The table lists shear modulus and transverse speed of sound for 8 crystals that contain tin, calculated with SevenNet-l3i5 in SevenNet 0.13.0.

| crystal | shear modulus (GPa) | transverse speed of sound (km/s) |
|---|---|---|
| ZnSn2PbO4 (I4mm) | 14.58 | 1.509 |
| CoCu5Sn6 (R-3) | 18.63 | 1.525 |
| Sn3PbSeS3 (Immm) | 22.58 | 1.962 |
| Ti6InSn (Pm-3) | 25.84 | 2.075 |
| FeRu2Sn (Heusler) | 48.26 | 2.134 |
| SnS2 (Fd-3m) | 20.19 | 2.206 |
| Si5GeSn2 (Pm) | 31.12 | 2.839 |
| Ba3Ti2SnO9 (Cmm2) | 81.01 | 3.626 |

Crystals with a higher shear modulus mostly have a higher transverse speed of sound as well. The tendency does not hold for Ti6InSn and SnS2. The shear modulus of Ti6InSn is higher, at 25.84 GPa against 20.19 GPa, but its transverse speed of sound is lower: 2.075 km/s against 2.206 km/s. Ba3Ti2SnO9 tops the table in shear modulus with 81.01 GPa, while ZnSn2PbO4 comes last with 14.58 GPa.